### Comparing lattice thermal conductivity at 300 K, shear modulus, elastic constant C12 and elastic constant C13 among crystals that contain arsenic

Here we look at 13 crystals that contain arsenic. Their lattice thermal conductivity at 300 K, shear modulus, elastic constant C12 and elastic constant C13, as listed below, are results of calculations with PET-MAD-S 1.6, performed in UPET.

| crystal | lattice thermal conductivity at 300 K (W/(m K)) | shear modulus (GPa) | C12 (GPa) | C13 (GPa) |
|---|---|---|---|---|
| NaMgAs (P4/nmm) | 2.3 | 25 | 5 | 18.6 |
| CuGeAsTe (R3m) | 12.3 | 24 | 48 | 36.2 |
| GaIn6As7 (R3m) | 15.1 | 26 | 39 | 32.4 |
| Al3In2As3P2 (R3m) | 21.9 | 36 | 43 | 34.6 |
| AlInAs2 (P-4m2) | 25.6 | 31 | 28 | 49.1 |
| Al2GaSb2As (I-4m2) | 25.9 | 32 | 22 | 41.5 |
| Al2GaSbAs2 (P3m1) | 26.4 | 35 | 36 | 30.3 |
| AlGa4As2P3 (R3m) | 28.6 | 45 | 42 | 33.4 |
| Al5SbAsP3 (R3m) | 29.1 | 40 | 44 | 36.1 |
| Al7Sb2As4P (R3m) | 30.1 | 36 | 39 | 32.7 |
| Al4AsP3 (R3m) | 59.8 | 45 | 47 | 36.7 |
| Al2BAsP2 (P3m1) | 60.1 | 60 | 50 | 43.9 |
| AlBAs2 (P-4m2) | 95.4 | 64 | 24 | 52.6 |

In most cases, a crystal whose lattice thermal conductivity at 300 K is higher also has a shear modulus that is higher. The tendency does not hold for every pair. Compare Al2GaSb2As and Al3In2As3P2: Al2GaSb2As has the higher lattice thermal conductivity at 300 K (25.9 W/(m K) against 21.9 W/(m K)), while its shear modulus is lower (32 GPa against 36 GPa).